Band gaps of crystals that contain barium

This table covers 13 crystals that contain barium. Listed are band gaps, calculated at the HSE06@PBE level with GPAW 26.7.0. The calculations used structures previously relaxed with PBE. The mean atomic mass is not a calculated result. It follows from the formula.

```
crystal     structure  mean atomic mass (u)  band gap (eV)
BaSrI2O          Ima2                  98.9           4.31
Ba2SI2           Ibam                 112.1           3.69
Ba3ZnP2O       P4/mmm                  79.3           1.24
BaPbSeS           R3m                 113.9           2.32
Ba3SrI4O2          Cm                 103.9           4.36
Ba2SnPbO6        C2/m                  69.7           0.93
Ba3WO6          Fm-3m                  69.2           4.32
BaTeCNCl       P2_1/m                  65.3           3.53
BaIF           P4/nmm                  94.4           5.00
BaCaLuAsO6      F-43m                  52.3           4.84
Ba2TaSbS6         R-3                  77.0           1.25
Ba2MgTeO6       Fm-3m                  52.3           3.47
BaSr3I4F4        I4mm                  82.0           5.23
```

Of all entries, BaSr3I4F4 shows the largest band gap and Ba2SnPbO6 the smallest: 5.23 eV against 0.93 eV. Knowing band gap gives no clear indication of mean atomic mass for these crystals. With almost equal band gap (4.31 eV, 4.32 eV), BaSrI2O and Ba3WO6 still differ in mean atomic mass, at 98.9 u and 69.2 u.